Longitudinal speed of sound and elastic constant C44 for a set of crystals that contain oxygen

Below are 16 crystals that contain oxygen with their longitudinal speed of sound and elastic constant C44, all calculated with PBEsol using the unnamed code.

```
crystal    structure  longitudinal speed of sound (km/s)  C44 (GPa)
ScGaO3          R-3c                                7.30       66.5
BPO4             I-4                                7.05       62.2
Sr3Al2O6      I4/mmm                                6.84       70.7
Sc3CuO         Pm-3m                                6.69       65.2
Li2NbBiO6       P4/m                                6.37       50.1
MgHfO3           R3c                                6.26       95.6
HfTiO4          P6_3                                6.02       13.9
InIrO4        I4_1md                                5.71       77.2
SiO2          P3_221                                5.69       52.9
Ca3ZnO         Pm-3m                                5.60       42.1
InCuO2          R-3m                                5.36       18.0
AlGaAu2O4       R-3m                                5.21       31.7
Lu2O3          P-4m2                                4.55       25.9
InSb2BrO4     P4/mmm                                4.52       25.4
Cd2SeO         P-4m2                                3.73       13.9
SnSb2O6           R3                                3.54       27.4
```

- The longitudinal speed of sound ranges from 3.54 km/s for SnSb2O6 to 7.30 km/s for ScGaO3.
- Crystals with a higher longitudinal speed of sound mostly have a higher elastic constant C44.
- Compare HfTiO4 and AlGaAu2O4: HfTiO4 has the higher longitudinal speed of sound (6.02 km/s, 5.21 km/s), but the lower elastic constant C44 (13.9 GPa, 31.7 GPa).
- The tendency fails for BPO4 and MgHfO3 too. With 7.05 km/s against 6.26 km/s, the longitudinal speed of sound of BPO4 is higher, yet its elastic constant C44, 62.2 GPa, is lower than the 95.6 GPa found for MgHfO3.
- The longitudinal speed of sound of Li2NbBiO6, 6.37 km/s, is close to that of MgHfO3, 6.26 km/s. The elastic constant C44 is not: 50.1 GPa for Li2NbBiO6, 95.6 GPa for MgHfO3.